### Results for crystals of two elements: density and volume per atom

The following values of density and volume per atom were obtained from PBE calculations in the unnamed plane-wave code for 15 crystals of two elements. The mean atomic mass is given by the formula of each crystal and does not come from the calculations.

```json
[
  {"crystal": "SrRe6", "structure": "Im-3m", "mean atomic mass (u)": 172.13, "density (g/cm³)": 11.98, "volume per atom (Å³)": 23.9},
  {"crystal": "Hg2Si", "structure": "antifluorite", "mean atomic mass (u)": 143.09, "density (g/cm³)": 10.03, "volume per atom (Å³)": 23.7},
  {"crystal": "SnTe2", "structure": "fluorite", "mean atomic mass (u)": 124.64, "density (g/cm³)": 6.02, "volume per atom (Å³)": 34.4},
  {"crystal": "SnSe2", "structure": "I-42d", "mean atomic mass (u)": 92.22, "density (g/cm³)": 4.45, "volume per atom (Å³)": 34.4},
  {"crystal": "Sc2Ta", "structure": "P6/mmm", "mean atomic mass (u)": 90.29, "density (g/cm³)": 7.16, "volume per atom (Å³)": 20.9},
  {"crystal": "ZnSe3", "structure": "Im-3m", "mean atomic mass (u)": 75.57, "density (g/cm³)": 5.97, "volume per atom (Å³)": 21.0},
  {"crystal": "InP", "structure": "P4/mmm", "mean atomic mass (u)": 72.90, "density (g/cm³)": 5.50, "volume per atom (Å³)": 22.0},
  {"crystal": "CoGe3", "structure": "Cu3Au type", "mean atomic mass (u)": 69.21, "density (g/cm³)": 7.10, "volume per atom (Å³)": 16.2},
  {"crystal": "NiCu5", "structure": "P-3m1", "mean atomic mass (u)": 62.74, "density (g/cm³)": 8.89, "volume per atom (Å³)": 11.7},
  {"crystal": "Mg3Te", "structure": "I4/mmm", "mean atomic mass (u)": 50.13, "density (g/cm³)": 3.47, "volume per atom (Å³)": 24.0},
  {"crystal": "ScAl2", "structure": "R-3m", "mean atomic mass (u)": 32.97, "density (g/cm³)": 2.83, "volume per atom (Å³)": 19.3},
  {"crystal": "TaH5", "structure": "R3m", "mean atomic mass (u)": 31.00, "density (g/cm³)": 6.86, "volume per atom (Å³)": 7.5},
  {"crystal": "Mg2S", "structure": "P-3m1", "mean atomic mass (u)": 26.89, "density (g/cm³)": 2.12, "volume per atom (Å³)": 21.0},
  {"crystal": "Na2S", "structure": "antifluorite", "mean atomic mass (u)": 26.01, "density (g/cm³)": 1.83, "volume per atom (Å³)": 23.6},
  {"crystal": "AlO2", "structure": "P-6m2", "mean atomic mass (u)": 19.66, "density (g/cm³)": 3.29, "volume per atom (Å³)": 9.9}
]
```

The highest density in the table belongs to SrRe6, at 11.98 g/cm³, and the lowest to Na2S, at 1.83 g/cm³. As a general tendency, the mean atomic mass is higher where the density is higher.

The tendency does not hold for every pair. For NiCu5, the density is higher than for SnSe2 (8.89 g/cm³ and 4.45 g/cm³), but the mean atomic mass is lower (62.74 u and 92.22 u). Although its atoms are heavier, SnSe2 is the less dense of the two. The reason is that they take up more room, with a volume per atom of 34.4 Å³ against 11.7 Å³ for NiCu5. A further exception is TaH5. Its density of 6.86 g/cm³ is higher than the 5.50 g/cm³ of InP, yet its mean atomic mass, 31.00 u, is lower than that of InP (72.90 u). That InP is less dense than TaH5 while having heavier atoms is explained by the space they take up: the volume per atom is 22.0 Å³ for InP and 7.5 Å³ for TaH5. Volumes calculated with PBE are as a rule slightly larger than measured ones, so the densities come out slightly too low.